For 18 crystals with the cubic perovskite structure I ran PET-MAD-S 1.6 calculations in UPET to get the density and volume per atom. The values are in the table. Mean atomic masses follow from the formulas alone.

```
crystal	density (g/cm³)	mean atomic mass (u)	volume per atom (Å³)
KMgH3	1.75	13.29	12.625
KZnF3	4.06	32.29	13.216
KNbO3	4.66	36.00	12.818
MgSnO3	5.03	38.20	12.606
BaLiF3	5.29	40.25	12.630
KPdF3	4.40	40.50	15.274
RbZnF3	4.99	41.57	13.822
RbNbF3	4.87	47.07	16.042
LiWO3	6.87	47.76	11.540
BaAgF3	5.54	60.44	18.101
SrSnS3	4.04	60.50	24.841
TiBiO3	8.39	60.97	12.068
KHgCl3	3.93	69.21	29.222
SnPbO3	9.14	74.78	13.580
SrSnSe3	5.04	88.65	29.225
BaZrSe3	5.33	93.09	29.020
CaTlBr3	4.51	96.83	35.654
CsSnI3	4.36	126.46	48.181
```

The volume per atom of CsSnI3, 48.181 Å³, is the largest volume per atom here, while that of LiWO3, 11.540 Å³, is the smallest volume per atom. On the whole the volume per atom goes up with the mean atomic mass, with some exceptions. One exception is LiWO3: its mean atomic mass is higher than that of KZnF3 (47.76 u against 32.29 u), yet its volume per atom is smaller (11.540 Å³ against 13.216 Å³). There is one more case of this kind. Although the mean atomic mass of TiBiO3 (60.97 u) is higher than that of KPdF3 (40.50 u), the volume per atom of TiBiO3 is smaller, 12.068 Å³ compared with 15.274 Å³ for KPdF3. Mean volume per atom: 12.522 Å³ over the 5 crystals that contain oxygen, 22.912 Å³ over all others.